Using GPAW with MS2, the minimum direct gap and electron affinity were calculated for 8 single layers. The table below shows what came out.

| crystal | minimum direct gap (eV) | electron affinity (eV) |
|---|---|---|
| AlN | 4.0 | 2.219 |
| GeC | 2.3 | 2.632 |
| SnI2 | 2.6 | 3.774 |
| PtTe2 | 1.2 | 4.074 |
| SnO | 3.4 | 2.591 |
| MoTe2 | 1.2 | 3.778 |
| BN | 5.2 | 0.973 |
| SnS2 | 2.3 | 5.002 |

Comparing any two crystals in the table, the one with the larger electron affinity will usually have the smaller minimum direct gap. This is a general pattern rather than a rule without exceptions. We can see an exception when we compare SnS2 with MoTe2. SnS2 has the larger electron affinity (5.002 eV against 3.778 eV), and yet its minimum direct gap of 2.3 eV is larger than the 1.2 eV of MoTe2.